For 6 crystals of space group Pm that contain arsenic, the band gap, density and mean nearest-neighbour distance were calculated with PBE in GPAW. The values are given below. With PBE, calculated band gaps usually come out smaller than measured values. Densities from PBE are usually slightly too low, because the calculated volumes are slightly larger than measured.

```
crystal      band gap (eV)  density (g/cm³)  mean nearest-neighbour distance (Å)
Ga3In3SbAs5          0.000            5.255                                 2.57
AlGaIn2As4           0.000            4.898                                 2.54
GaIn5As6             0.000            5.310                                 2.61
KLaAl2As2            0.246            3.300                                 2.78
RbLaAl2As2           0.262            3.530                                 2.81
CsLaAl2As2           0.312            3.745                                 2.84
```

With only one element changing down its group, the band gap increases throughout: KLaAl2As2 0.246 eV, RbLaAl2As2 0.262 eV, CsLaAl2As2 0.312 eV. Crystals with a larger band gap mostly have a larger mean nearest-neighbour distance as well. A mean band gap of 0.000 eV is found for the 3 crystals that contain indium, against 0.273 eV for the rest.